# Overview of minimum optical phonon frequency and density for crystals that contain titanium

This page gives calculated minimum optical phonon frequency and density for 13 crystals that contain titanium. The calculations were done in the unnamed plane-wave code at the r2SCAN level. Keep in mind that the mean atomic mass is worked out from the formula alone.

| crystal | structure | mean atomic mass (u) | min. optical phonon at Γ (cm⁻¹) | density (g/cm³) |
|---|---|---|---|---|
| TiWC | I-4m2 | 81.2 | 116 | 10.50 |
| Ti2NbPt | Heusler | 95.9 | 166 | 10.04 |
| ZrTiCo2Bi2 | P-4m2 | 112.5 | 72 | 9.91 |
| TiTaNb2 | P4mm | 103.7 | 91 | 9.69 |
| HfTiC2 | P4/mmm | 62.6 | 220 | 9.11 |
| TiAl2Ru3 | P-3m1 | 67.5 | 181 | 8.22 |
| Ba2TiSiO6 | Fm-3m | 44.7 | 85 | 6.32 |
| Zr2HfTiO8 | C222 | 44.7 | 96 | 5.50 |
| BaSr2Ti3O9 | P-3m1 | 40.0 | -139 | 5.44 |
| Ti2AlGa | Pmmm | 48.1 | 154 | 5.08 |
| SrTiAl2O6 | I-42m | 28.5 | -320 | 4.79 |
| ZrTiO4 | P2/c | 33.8 | 112 | 4.37 |
| K2TiAs2 | Ibam | 55.2 | 61 | 2.92 |

In terms of density, K2TiAs2 sits at the low end with 2.92 g/cm³ and TiWC at the high end with 10.50 g/cm³. There is a rough trend that the mean atomic mass is higher where the density is higher.

BaSr2Ti3O9 and K2TiAs2 do not follow this. The density of BaSr2Ti3O9 is higher (5.44 g/cm³ versus 2.92 g/cm³), but its mean atomic mass of 40.0 u is lower than the 55.2 u of K2TiAs2. K2TiAs2 is the less dense of the two even though its atoms are heavier. The reason is that they take up more room, with a volume per atom of 31.43 Å³ against 12.20 Å³ for BaSr2Ti3O9. The 5 crystals that contain oxygen have a mean density of 5.28 g/cm³, the others one of 8.18 g/cm³.

Where a phonon frequency in the table is negative, read it as imaginary. It tells us the structure isn't stable in this form.